The table gives the effective hole mass, layer spacing and energy above the bulk of 8 sheets that contain selenium, all of which I computed at the LDA level using CP2K.

\begin{tabular}{lrrrr}
\hline
crystal & form & hole mass (mₑ) & layer spacing (Å) & energy above the bulk (J/m²) \\
\hline
InSe & 2 layers & 2.35 & 8.2415 & 0.2 \\
GaInSe2 & 2 layers & 1.89 & 8.0960 & 0.2 \\
Ga2TeSe & 3 layers & 1.16 & 8.0308 & 0.2 \\
GaSe & 2 layers & 1.98 & 7.8851 & 0.1 \\
Ga2SeS & 4 layers & 3.71 & 7.7356 & 0.2 \\
MoSe2 & 4 layers & 0.81 & 6.3684 & 0.2 \\
Zr3Se2S4 & 2 layers & 0.20 & 5.7934 & 0.3 \\
AlSe & 5 layers & 0.79 & 5.3620 & 0.2 \\
\hline
\end{tabular}

I find the largest layer spacing for InSe and the smallest for AlSe, at 8.2415 Å and 5.3620 Å respectively. In general, the effective hole mass is larger where the layer spacing is larger, although the trend is not strict. An exception is found for GaInSe2 and Ga2SeS: the layer spacing of GaInSe2 is larger (8.0960 Å against 7.7356 Å), yet its effective hole mass is smaller (1.89 mₑ against 3.71 mₑ).